## Point defects in crystals that contain arsenic: distance to the site's neighbours and change in volume per atom

For 9 point defects in crystals that contain arsenic I calculated distance to the site's neighbours and change in volume per atom with PET-OMat-S. The runs were done in UPET 0.3.1, and the results are in the table.

\begin{tabular}{lrrrr}
\hline
crystal & crystal structure & defect & mean distance to neighbours (Å) & change in volume (\%) \\
\hline
YAs & rock salt & Sb-doped, cell of 32 atoms & 3.0080 & 1.28 \\
AlGaSbAs & Pm & 25\% Ge & 2.6211 & 0.88 \\
Ga2InAs3 & I-4m2 & Ti-doped, cell of 30 atoms & 2.5048 & -1.13 \\
Hf3As2S3 & P-62m & Ge-doped, cell of 24 atoms & 2.8923 & 0.10 \\
Na2Mn2SbAs & P4mm & Sn-doped, cell of 24 atoms & 2.6653 & 1.11 \\
Al4SbAs2P & R3m & Ge-doped, cell of 32 atoms & 2.4632 & -1.60 \\
Ga2In5As5P2 & R3m & Cd-doped, cell of 56 atoms & 2.6006 & -0.08 \\
Al4AsP3 & I-42m & Ge-doped, −0.5\% biaxial strain in the (001) plane, cell of 32 atoms & 2.4501 & 0.64 \\
Ga2In2AsP3 & Cmm2 & Sb-doped, cell of 32 atoms & 2.6914 & 1.49 \\
\hline
\end{tabular}

The largest distance to the site's neighbours in the table belongs to Sb-doped YAs (3.0080 Å), the smallest to Ge-doped Al4AsP3 (2.4501 Å). There is a positive tendency between change in volume per atom and distance to the site's neighbours. Where the change in volume per atom is larger, the distance to the site's neighbours is mostly larger too. Compare AlGaSbAs with 25% Ge with Ge-doped Hf3As2S3: change in volume per atom 0.88 % against 0.10 %, so AlGaSbAs with 25% Ge has the larger change in volume per atom. Its distance to the site's neighbours, 2.6211 Å, is still smaller than the 2.8923 Å of Ge-doped Hf3As2S3. For the 3 entries that contain aluminium, the average distance to the site's neighbours comes to 2.5115 Å, and for the remainder to 2.7271 Å.